Calculated values of linear thermal expansion coefficient at 300 K, heat capacity at 300 K and volume per atom for crystals of space group Pm-3m

We calculate the linear thermal expansion coefficient at 300 K, heat capacity at 300 K and volume per atom of 15 crystals of space group Pm-3m with PBEsol in VASP 6.6.1, and the table below gives the results.

```
crystal   linear thermal expansion at 300 K (×10⁻⁶/K)  isobaric heat capacity at 300 K (J/(K·mol of atoms))  volume per atom (Å³)
Sn3PbTe4                                        19.45                                                    26                31.606
Sr3CaTe4                                        15.75                                                    25                35.034
CaCd3O4                                         12.82                                                    22                13.148
LaY3Se4                                         12.79                                                    25                24.215
Y4Se3S                                          12.99                                                    25                22.377
La3PbTe4                                        12.95                                                    25                33.147
Li4BrCl3                                        45.87                                                    25                17.169
Sr3CaF8                                         18.62                                                    23                15.310
Ca3BiN                                          13.14                                                    23                22.811
Hf3TiN4                                          6.20                                                    20                10.908
Na8Se3S                                         25.37                                                    25                24.997
La3YS4                                          10.40                                                    24                23.503
BaSr3O4                                         14.10                                                    23                17.958
Y3PbC                                            8.76                                                    23                22.898
Sc3InC                                           7.96                                                    22                18.297
```

Sr3CaTe4 has the largest volume per atom in the table, 35.034 Å³, and Hf3TiN4 has the smallest volume per atom, 10.908 Å³. The volume per atom tends to rise with the heat capacity at 300 K: where the heat capacity at 300 K is higher, the volume per atom is mostly larger too. Li4BrCl3 and Y3PbC go against this tendency: Li4BrCl3 has the higher heat capacity at 300 K (25 J/(K·mol of atoms) against 23 J/(K·mol of atoms)), yet its volume per atom is smaller, 17.169 Å³ against 22.898 Å³. We split the table into the 3 crystals that contain tellurium and the others. The mean volume per atom is 33.262 Å³ for the first group and 19.466 Å³ for the second.